# Computed volumes per atom of crystals of the NiAs type

Here we have 7 crystals of the NiAs type. Their volumes per atom were computed with PBEsol, using VASP 6.6.1. The mean atomic mass column is not a result of the calculations but follows from the formula.

| crystal | volume per atom (Å³) | mean atomic mass (u) |
|---|---|---|
| TiH | 9.04 | 24 |
| BP | 10.07 | 21 |
| CuF | 11.37 | 41 |
| LiCl | 16.18 | 21 |
| PtPb | 22.09 | 201 |
| PtBi | 22.60 | 202 |
| KI | 43.32 | 83 |

The largest volume per atom in the table belongs to KI (43.32 Å³), the smallest to TiH (9.04 Å³). The volume per atom and the mean atomic mass tend to go up together: where the volume per atom is larger, the mean atomic mass is mostly higher as well. The tendency does not hold for LiCl compared with TiH. Although the volume per atom of LiCl is larger, at 16.18 Å³ against 9.04 Å³, its mean atomic mass of 21 u is lower than the 24 u of TiH.